Calculations with PBEsol in GPAW gave the band gap and density of the 10 crystals of space group C2 listed here.

| crystal | band gap (eV) | density (g/cm³) |
|---|---|---|
| Si2SeS3 | 2.602 | 2.829 |
| SiGeSn2O8 | 2.653 | 4.112 |
| AlGaCdTe2S2 | 1.183 | 4.684 |
| LuScSi2O7 | 4.734 | 4.875 |
| ScInGe2O7 | 2.887 | 4.921 |
| In2Cu2Se3S | 0.000 | 5.589 |
| BiSbSe3 | 0.319 | 7.001 |
| ZrHf3Si6Ge2 | 0.000 | 7.993 |
| Ti2TaAl2W3 | 0.000 | 11.653 |
| InAu4Sb | 0.000 | 13.826 |

A higher density mostly went together with a smaller band gap. Compared with Si2SeS3, LuScSi2O7 had a higher density, 4.875 g/cm³ against 2.829 g/cm³, but a larger band gap, 4.734 eV against 2.602 eV, contrary to the tendency.

The highest density was calculated for InAu4Sb, at 13.826 g/cm³, and the lowest density for Si2SeS3, at 2.829 g/cm³. A mean density of 4.367 g/cm³ was found for the 3 crystals that contain sulfur, compared with 7.769 g/cm³ for the remainder.